# The elastic constant C33 and lattice parameter a of crystals of space group P3m1

For 8 crystals of space group P3m1, the elastic constant C33 and lattice parameter a given below were calculated with r2SCAN+rVV10 using VASP.

| crystal | C33 (GPa) | a (Å) |
|---|---|---|
| PtSnS4 | 30 | 3.5956 |
| HfSeS | 37 | 3.6852 |
| Hf2Se3S | 37 | 3.7179 |
| Ge3Te2Se | 38 | 4.0932 |
| MgCdHgS3 | 96 | 4.1077 |
| PbBr2 | 18 | 4.4142 |
| PbI2 | 18 | 4.5692 |
| MgCdHgTe3 | 65 | 4.6064 |

The table shows no clear relation between the elastic constant C33 and the lattice parameter a.